This table holds the elastic constant C12 and lattice parameter a for 16 crystals with the Heusler structure. None of it is measured: the numbers were computed with PBEsol, using VASP.

| crystal | C12 (GPa) | a (Å) |
|---|---|---|
| LiGa2Pd | 92 | 6.0845 |
| ZrFe2Sn | 117 | 6.1579 |
| Ga2IrRu | 168 | 6.0022 |
| LaZnHg2 | 61 | 7.1826 |
| BaMg2Tl | 19 | 7.6296 |
| TiGaNi2 | 170 | 5.8089 |
| CuAg2Sn | 108 | 6.4801 |
| V2ReW | 187 | 6.0520 |
| ScInNi2 | 111 | 6.1864 |
| LiAlCu2 | 85 | 5.8197 |
| Ca2LiGa | 21 | 7.3997 |
| FeCo2Si | 208 | 5.5447 |
| YAlAg2 | 85 | 6.7365 |
| Ga2RhRu | 153 | 5.9779 |
| Ga2CoRu | 158 | 5.8469 |
| VGaFe2 | 166 | 5.6445 |

Of all the entries, FeCo2Si has the highest elastic constant C12, at 208 GPa, and BaMg2Tl has the lowest, at 19 GPa. The lattice parameter a and the elastic constant C12 mostly move in opposite directions here, with a few crystals out of step. Take ZrFe2Sn (lattice parameter a 6.1579 Å, elastic constant C12 117 GPa) and LiAlCu2 (lattice parameter a 5.8197 Å, elastic constant C12 85 GPa). The first has the larger lattice parameter a, but its elastic constant C12 is higher, which goes against the trend. Another case is V2ReW against Ga2CoRu. With 6.0520 Å, V2ReW has a larger lattice parameter a than Ga2CoRu with 5.8469 Å, and still the elastic constant C12 of V2ReW, 187 GPa, is higher than that of Ga2CoRu, 158 GPa. For Ga2CoRu 158 GPa, Ga2RhRu 153 GPa, Ga2IrRu 168 GPa, where one element steps down its group, the elastic constant C12 follows no single direction. The 3 crystals that contain lithium have a mean elastic constant C12 of 66 GPa. The others average 132 GPa.